This section collects density of states near the Fermi level and volume per atom for 9 crystals that contain carbon. The values are results of BEEF-vdW calculations carried out with VASP.

```
crystal   structure  DOS within 0.2 eV of the Fermi level (states/eV per atom)  volume per atom (Å³)
Se2C      CdI2 type                                                      0.634                  17.8
ZrTaAlC      P6_3mc                                                      0.330                  15.7
TiTaAlC      P6_3mc                                                      0.352                  14.1
TaAlMoC      P6_3mc                                                      0.436                  13.9
MoSiC2       P6_3mc                                                      0.362                  11.7
HfNb3CN3      Pm-3m                                                      0.491                  11.2
HfTa3CN3      Pm-3m                                                      0.411                  11.1
HfMo2C3       P-3m1                                                      0.539                  11.1
TaW2CN2          Cm                                                      0.326                  10.6
```

For these crystals, knowing the density of states near the Fermi level says little about the volume per atom. The volume per atom ranges from 10.6 Å³ for TaW2CN2 to 17.8 Å³ for Se2C. ZrTaAlC and TaW2CN2 have nearly the same density of states near the Fermi level (0.330 states/eV per atom and 0.326 states/eV per atom), but their volume per atom differs clearly: 15.7 Å³ against 10.6 Å³. Averaged over the 3 crystals that contain nitrogen, the volume per atom is 11.0 Å³. For the remaining crystals the average is 14.1 Å³.